### Results for crystals of space group R-3m that contain chlorine: volume per atom, formation energy, effective hole mass and minimum direct gap

The table lists the volume per atom, formation energy, effective hole mass and minimum direct gap of 10 crystals of space group R-3m that contain chlorine, calculated with PBEsol in GPAW 26.7.0.

```
crystal       volume per atom (Å³)  formation energy (eV/atom)  hole mass (mₑ)  minimum direct gap (eV)
InCuCl4                      22.08                     -0.6966            3.05                    0.995
RbClF2                       18.99                     -1.7201            2.69                    3.545
KClF2                        17.33                     -1.6983            2.40                    3.502
K4TaAlCl12                   26.42                     -1.7529            2.06                    1.271
Na2HCl                       18.15                     -0.9987            1.96                    3.997
Cs2LiScCl6                   26.71                     -2.1628            1.63                    3.831
Cs2LiGaCl6                   25.77                     -1.7317            1.57                    3.057
Sr2PCl                       29.01                     -1.7116            0.71                    1.462
Ca2AsCl                      25.78                     -1.6787            0.56                    1.383
Cs2Pb2Br3Cl3                 37.77                     -1.4820            0.15                    1.547
```

As a tendency, a larger effective hole mass goes with a smaller volume per atom. A few crystals may depart from it. Not every pair follows the tendency. InCuCl4 has the larger effective hole mass (3.05 mₑ, compared with 2.40 mₑ for KClF2), yet its volume per atom is larger (22.08 Å³, compared with 17.33 Å³). Averaged over the 3 crystals that contain caesium, the volume per atom comes to 30.08 Å³, compared with 22.54 Å³ for the rest.